Crystals with the zinc-blende structure: volume per atom, band gap and density

For 10 crystals with the zinc-blende structure, the volume per atom, band gap and density were calculated with PBEsol using VASP. The results are collected in the following table. The mean atomic mass is not a product of the calculations. It is fixed by the chemical formula.

```
crystal  volume per atom (Å³)  band gap (eV)  density (g/cm³)  mean atomic mass (u)
PbTe                    46.79           0.62             5.94                 167.4
CdTe                    34.30           0.65             5.81                 120.0
BiP                     32.86           0.00             6.06                 120.0
CdSe                    28.39           0.48             5.60                  95.7
MnSb                    27.98           0.00             5.24                  88.3
IrBi                    27.71           0.00            12.02                 200.6
CdS                     24.86           1.00             4.83                  72.2
GaGe                    23.17           0.00             5.10                  71.2
NiSb                    22.28           0.00             6.72                  90.2
MoS                     18.37           0.00             5.79                  64.0
```

The volume per atom ranges from 18.37 Å³ for MoS to 46.79 Å³ for PbTe. In most cases, a crystal with a larger volume per atom also has a higher mean atomic mass.

CdTe and IrBi run against this tendency. CdTe has the larger volume per atom of the two (34.30 Å³ against 27.71 Å³), yet its mean atomic mass is lower (120.0 u against 200.6 u). With values of 27.98 Å³ and 27.71 Å³, MnSb and IrBi hardly differ in volume per atom. Their mean atomic mass, however, is 88.3 u and 200.6 u respectively. Along CdS 24.86 Å³, CdSe 28.39 Å³, CdTe 34.30 Å³, where a single element moves down its group, each step brings a larger value of the volume per atom.